# Calculated Poisson's ratio, maximum zone-centre phonon frequency without LO shift and estimated Vickers hardness of crystals of four elements

This table holds the Poisson's ratio, maximum zone-centre phonon frequency without LO shift and estimated Vickers hardness for 12 crystals of four elements. None of it is measured: the numbers were computed with PET-MAD-S 1.6, using UPET 0.3.1.

| crystal | structure | Poisson's ratio | max. phonon at Γ, no LO shift (cm⁻¹) | estimated Vickers hardness (GPa) |
|---|---|---|---|---|
| Al2Ga2InN5 | Imm2 | 0.266 | 767 | 15.44 |
| Al2GaPN2 | Cm | 0.259 | 681 | 13.19 |
| AlB3As2P2 | R3m | 0.209 | 738 | 12.65 |
| Si2GeSnC2 | P3m1 | 0.242 | 783 | 11.69 |
| Al2Ga4AsP5 | Pmm2 | 0.244 | 460 | 7.11 |
| Al5GaAs3P3 | Cm | 0.252 | 429 | 6.53 |
| GaIn2As2N | I-4m2 | 0.292 | 422 | 5.61 |
| Ga6Sb3AsP2 | Pm | 0.243 | 335 | 5.51 |
| Al8Sb3As2P3 | P3m1 | 0.268 | 445 | 5.40 |
| In3AsPN | P3m1 | 0.319 | 513 | 4.65 |
| AlIn2SbP2 | Imm2 | 0.293 | 367 | 4.32 |
| AlIn3SbAs3 | P3m1 | 0.297 | 324 | 3.89 |

- On the whole, the Poisson's ratio goes down as the estimated Vickers hardness goes up. Expect some exceptions.
- Take Al2Ga2InN5 (estimated Vickers hardness 15.44 GPa, Poisson's ratio 0.266) and Ga6Sb3AsP2 (estimated Vickers hardness 5.51 GPa, Poisson's ratio 0.243). The first has the higher estimated Vickers hardness, but its Poisson's ratio is higher, which goes against the trend.
- The highest Poisson's ratio belongs to In3AsPN, with 0.319, and the lowest Poisson's ratio to AlB3As2P2, with 0.209.
- If we take only the 5 crystals that contain indium, the Poisson's ratio averages 0.293. Over the remaining crystals it averages 0.245.